The elastic constant C13, elastic constant C33 and shear modulus of 7 crystals that contain germanium follow. They were calculated with UPET, using PET-MAD-S 1.6.

```
crystal           C13 (GPa)  C33 (GPa)  shear modulus (GPa)
Mo2Si3Ge (P4mm)        69.0     447.61                  171
NbGe2 (P6_222)         76.5     347.55                  116
TaSi2Ge2C (P3m1)       84.8     200.24                   44
Si4Ge2SnC (P3m1)       51.8     201.07                   43
Mo4Ge3Sn (R3m)         90.2     135.77                   34
Ga2Pt6Ge (P-6)        159.2     197.19                   23
GeSnPb2 (R3m)          26.8      70.31                   16
```

The highest shear modulus belongs to Mo2Si3Ge, at 171 GPa. The lowest shear modulus belongs to GeSnPb2, at 16 GPa. There is a positive tendency. Where the shear modulus is higher, the elastic constant C33 is mostly higher too. An exception: TaSi2Ge2C has a higher shear modulus than Si4Ge2SnC (44 GPa against 43 GPa). Its elastic constant C33 is lower all the same (200.24 GPa against 201.07 GPa). For the 3 crystals that contain tin, the shear modulus averages 31 GPa. The remaining crystals average 88 GPa.